For 8 crystals of four elements, the effective hole mass and band gap were calculated with PBEsol. The calculations were run in CP2K, and the results are collected in the table below. The structures were not relaxed at the level used here. They were relaxed beforehand with PBE.

```
crystal             hole mass (mₑ)  band gap (eV)
Zr2TiSiO8 (Cmmm)             1.955           1.52
ScAlSi2O7 (C2)               2.517           4.47
Ba2TaAlO6 (P4/mmm)           1.441           0.90
RbAgAu6S4 (Cm)               1.761           0.92
LuScTa2O8 (P2)               2.211           3.99
ZrTiPb2O6 (I4/m)             0.635           1.96
ScTi2TaO8 (I-4)              1.712           2.79
Zn2HgPbTe4 (Cm)              0.246           0.83
```

The band gap ranges from 0.83 eV for Zn2HgPbTe4 to 4.47 eV for ScAlSi2O7. A larger effective hole mass usually goes together with a larger band gap in this table.

The tendency does not hold for Zr2TiSiO8 and ScTi2TaO8. Of the two, Zr2TiSiO8 has the larger effective hole mass, at 1.955 mₑ compared with 1.712 mₑ. Its band gap, however, is smaller: 1.52 eV compared with 2.79 eV. Among the 3 entries that contain scandium, the mean band gap is 3.75 eV. Among the other entries, it is 1.23 eV.

Measured band gaps are usually larger than those calculated with PBEsol.